## Calculated volume per atom, effective hole mass, effective electron mass and band gap of crystals of space group Amm2 that contain phosphorus

The table lists the volume per atom, effective hole mass, effective electron mass and band gap of 14 crystals of space group Amm2 that contain phosphorus, calculated with PBE in VASP 6.6.1.

```
crystal     volume per atom (Å³)  hole mass (mₑ)  electron mass (mₑ)  band gap (eV)
K6SbPTe8                  39.831           1.079               0.547          0.323
Rb6SbPTe8                 44.650           1.536               0.708          0.432
Al4SbP3                   22.979           0.263               0.305          0.433
Ga4As3P                   22.974           0.076               0.031          0.437
Al4SbAs2P                 24.419           0.228               0.144          0.679
GePN3                     12.068           0.852               0.449          0.703
AlIn3P4                   24.915           0.175               0.084          0.927
Al2GaIn5P8                24.177           0.191               0.096          1.040
K4Ag2AsP                  29.996           1.716               0.381          1.183
SiPN3                     11.019           0.743               0.513          1.292
Ag5PS4Cl2                 22.151           1.425               0.234          1.326
Al4As3P                   22.836           0.253               0.310          1.344
Al4AsP3                   21.497           0.305               0.311          1.349
Li5PS4Cl2                 18.857           1.496               1.251          2.715
```

- Of the crystals listed, Li5PS4Cl2 has the largest effective electron mass, at 1.251 mₑ, and Ga4As3P the smallest, at 0.031 mₑ.
- A larger effective hole mass mostly goes with a larger effective electron mass.
- One departure from this is found for K4Ag2AsP compared with K6SbPTe8. The effective hole mass is larger for K4Ag2AsP (1.716 mₑ against 1.079 mₑ), but the effective electron mass is smaller (0.381 mₑ against 0.547 mₑ).